### Formation energy and band gap across crystals of space group Cmc2_1

The numbers in this table are calculated, not measured: formation energy and band gap for 17 crystals of space group Cmc2_1, from PBEsol runs in GPAW 26.7.0. The mean atomic mass doesn't depend on the calculations at all. It follows from the formula.

| crystal | formation energy (eV/atom) | mean atomic mass (u) | band gap (eV) |
|---|---|---|---|
| Mg3Zr2O7 | -3.044 | 30.6 | 4.38 |
| Cd3SeS2 | -0.615 | 80.1 | 0.90 |
| La2Ti2O7 | -3.400 | 44.1 | 2.79 |
| HfGeTe4 | -0.469 | 126.9 | 0.17 |
| Si3Ge2C | 0.086 | 40.3 | 0.81 |
| GeSn3C2 | 0.691 | 75.5 | 0.00 |
| GeSnS2 | -0.368 | 63.9 | 0.53 |
| Ag2GeO3 | -0.809 | 56.1 | 0.00 |
| Mg2ZnSe2S | -1.086 | 50.7 | 2.37 |
| Na2NiO2 | -1.205 | 27.3 | 0.84 |
| Ti2SeN2 | -1.188 | 40.5 | 0.84 |
| Pd3PtSi2Ge2 | -0.577 | 89.5 | 0.00 |
| Mg2CdSe2S | -1.047 | 58.5 | 2.05 |
| Si2Ge3Sn | 0.044 | 65.5 | 0.16 |
| MgCu2O3 | -1.094 | 33.2 | 0.00 |
| Mg3Se2S | -1.288 | 43.8 | 2.74 |
| Mg2HgSe2S | -0.915 | 73.2 | 1.53 |

Down the group the band gap goes down step by step, as Mg2ZnSe2S 2.37 eV, Mg2CdSe2S 2.05 eV, Mg2HgSe2S 1.53 eV shows. There is a general tendency for a higher formation energy to come with a smaller band gap.

Compare Si3Ge2C with Ag2GeO3: formation energy is 0.086 eV/atom and -0.809 eV/atom, band gap is 0.81 eV and 0.00 eV. So Si3Ge2C has the higher formation energy but the larger band gap. The formation energy of Mg2ZnSe2S (-1.086 eV/atom) is almost that of MgCu2O3 (-1.094 eV/atom), while the band gap is 2.37 eV for Mg2ZnSe2S and 0.00 eV for MgCu2O3.